### Volume per atom and density for a set of crystals that contain germanium

For this exercise we computed the volume per atom and density of 13 crystals that contain germanium with WC, using SIESTA, and collected the results in the following table. Unlike the other columns, the mean atomic mass was not calculated but simply follows from the formula of each crystal.

```
crystal,structure,mean atomic mass (u),volume per atom (Å³),density (g/cm³)
TiGeO4,Cmmm,30.75,10.09,5.06
Mn3Ge,Cu3Au type,59.36,11.78,8.37
GeO2,fluorite,34.88,9.37,6.18
Si5Ge3,P-43m,44.79,21.42,3.47
Ni2SiGe,Pmm2,54.53,12.18,7.43
SiGe5,P3m1,65.21,22.85,4.74
Sc2GeTe4,I-4m2,96.13,28.44,5.61
K2BaGeO4,I-4,44.02,19.74,3.70
TiSiGe,C2/c,49.53,14.84,5.54
ZrTiGe2O8,Immm,34.36,10.72,5.32
NaLaGe2O6,I-42m,40.32,10.94,6.12
GeSb2S4,I-4m2,63.48,22.96,4.59
Ni4Pd3SiGe4,I4mm,72.72,13.74,8.79
```

On the whole, the mean atomic mass rises along with the volume per atom: where the volume per atom is larger, the mean atomic mass is usually higher too. You can see an exception in K2BaGeO4 and Mn3Ge: K2BaGeO4 has the larger volume per atom of the two, 19.74 Å³ compared with 11.78 Å³, and still its mean atomic mass (44.02 u) is lower than that of Mn3Ge (59.36 u). Averaged over the 5 crystals that contain oxygen, the volume per atom comes to 12.17 Å³, compared with 18.53 Å³ for the rest of the table. The volume per atom ranges from 9.37 Å³ for GeO2 up to 28.44 Å³ for Sc2GeTe4.